# Films that contain beryllium: mean nearest-neighbour distance and ionisation energy

For 9 films that contain beryllium, we calculated mean nearest-neighbour distance and ionisation energy with r2SCAN, using VASP 6.6.1. The results are given in the following table.

| crystal | crystal structure | film | mean nearest-neighbour distance (Å) | ionisation energy (eV) |
|---|---|---|---|---|
| BeSiAs2(110) | I-42d | 3.8 Å | 2.22 | 5.853 |
| CaBe2As2(11-20) | P-3m1 | 3.9 Å | 2.34 | 4.643 |
| MgBeHgS3(11-20) | P3m1 | 5.8 Å | 2.23 | 6.045 |
| BeCd4Te3Se2(010) | Cm | 6.5 Å | 2.53 | 5.737 |
| MgBe2As2(11-20) | P-3m1 | 7.5 Å | 2.32 | 5.031 |
| BeS(10-10) | wurtzite | 8.9 Å | 2.04 | 6.667 |
| Zn2BeTeS2(010) | Imm2 | 7.8 Å | 2.27 | 5.048 |
| Zn2BeSeS2(11-20) | P3m1 | 3.7 Å | 2.16 | 6.515 |
| ZnBeHgTe3(010) | Cm | 8.5 Å | 2.51 | 5.411 |

There is a general tendency for the ionisation energy to be lower in crystals whose mean nearest-neighbour distance is larger. An exception is found in BeCd4Te3Se2(010) and MgBe2As2(11-20). The mean nearest-neighbour distance is 2.53 Å for BeCd4Te3Se2(010) and 2.32 Å for MgBe2As2(11-20), so BeCd4Te3Se2(010) has the larger mean nearest-neighbour distance, while its ionisation energy, 5.737 eV, is higher than that of MgBe2As2(11-20), 5.031 eV. Averaged over the 4 crystals that contain sulfur, the ionisation energy is 6.069 eV. For the remaining crystals the average is 5.335 eV.